## Computed densities of states near the Fermi level across crystals of two elements

For 9 crystals of two elements, the table gives the densities of states near the Fermi level. These are calculated values, obtained with PBEsol in FLEUR. The geometries used here come from an earlier relaxation with r2SCAN, not with the method that produced the tabulated values. Unlike the other columns, the mean atomic mass comes from the formula alone and needs no calculation.

\begin{tabular}{lrrr}
\hline
crystal & structure & mean atomic mass (u) & DOS within 0.2 eV of the Fermi level (states/eV per atom) \\
\hline
InAu5 & R32 & 183 & 0.30 \\
CdPt3 & Cu3Au type & 174 & 1.01 \\
PbS & CsCl type & 120 & 0.32 \\
LuGa3 & Cu3Au type & 96 & 0.39 \\
HfV2 & cubic Laves & 93 & 2.32 \\
MnNi3 & I4/mmm & 58 & 1.29 \\
MoP2 & Cmc2\_1 & 53 & 0.17 \\
AlCu2 & P4/nmm & 51 & 0.38 \\
Al5Mo & R32 & 38 & 0.26 \\
\hline
\end{tabular}

The density of states near the Fermi level spans a range from 0.17 states/eV per atom for MoP2 up to 2.32 states/eV per atom for HfV2, which mark the lowest and highest values in the set. There is no clear trend linking the density of states near the Fermi level to the mean atomic mass in this set.